The numbers below are calculated, not measured. They give density of states near the Fermi level, lattice parameter b and density for 10 crystals of space group Pm that contain silicon, from r2SCAN+rVV10 runs in the unnamed code. The mean atomic mass column comes straight from the formula, not from the calculations.

| crystal | DOS within 0.2 eV of the Fermi level (states/eV per atom) | b (Å) | density (g/cm³) | mean atomic mass (u) |
|---|---|---|---|---|
| PtIr3Si3Ge | 0.22 | 3.444 | 13.162 | 116.08 |
| PtRu3Si3Ge | 0.43 | 3.059 | 9.739 | 81.90 |
| Pd3PtSi3Ge | 0.26 | 3.521 | 9.249 | 83.90 |
| Ni3PtSi3Ge | 0.30 | 3.440 | 8.443 | 66.01 |
| Ni3IrSi4 | 0.25 | 3.353 | 7.978 | 60.08 |
| Ni3PtSi4 | 0.25 | 3.401 | 7.945 | 60.44 |
| Ni3RuSi4 | 0.20 | 3.046 | 6.608 | 48.69 |
| Ni3PdSi4 | 0.25 | 3.349 | 6.527 | 49.35 |
| CoNi3Si4 | 0.26 | 3.284 | 6.152 | 43.42 |
| SiGe4Sn2Pb | 0.06 | 4.234 | 5.837 | 95.40 |

SiGe4Sn2Pb has the largest lattice parameter b, at 4.234 Å. Ni3RuSi4 has the smallest, at 3.046 Å. There is a rough trend. A higher mean atomic mass mostly comes with a larger lattice parameter b. It doesn't hold for every pair. PtRu3Si3Ge has a mean atomic mass of 81.90 u and Ni3IrSi4 one of 60.08 u. Still, the lattice parameter b of PtRu3Si3Ge (3.059 Å) is smaller than that of Ni3IrSi4 (3.353 Å).